### Calculated values of work function and mean nearest-neighbour distance for films with (100) faces

For 9 films with (100) faces, the following table gives the work function and mean nearest-neighbour distance. These values come from calculations with r2SCAN, carried out in the unnamed plane-wave code.

```
crystal,crystal structure,film,work function (eV),mean nearest-neighbour distance (Å)
In8Cu3Ag3Sn4(100),–,"10 Å, Sn at the surface",4.339,2.74
Co3Pd2PtSO5(100),–,"13 Å, S at the surface",5.345,1.93
Sr2As(100),I4/mmm,4.8 Å,2.152,3.12
InSb(100),I-4m2,14.9 Å,4.310,3.00
Sr3Zn3Au11Pt4(100),–,"11 Å, Pt at the surface",4.750,2.73
YSc2In2N5(100),C2/m,4.7 Å,5.060,2.12
PtSi(100),Pnma,5.6 Å,5.160,2.36
KHg2(100),Imma,7.6 Å,2.922,3.25
WMoSi4(100),Cmmm,9.0 Å,4.251,2.52
```

The table suggests that the work function runs against the mean nearest-neighbour distance, so that a larger mean nearest-neighbour distance generally goes along with a smaller work function. Compare In8Cu3Ag3Sn4(100) with WMoSi4(100): In8Cu3Ag3Sn4(100) has the larger mean nearest-neighbour distance, 2.74 Å against 2.52 Å, while its work function of 4.339 eV is larger than the 4.251 eV of WMoSi4(100). Of all the crystals in the table, Co3Pd2PtSO5(100) has the largest work function, at 5.345 eV, whereas Sr2As(100) has the smallest work function, at 2.152 eV.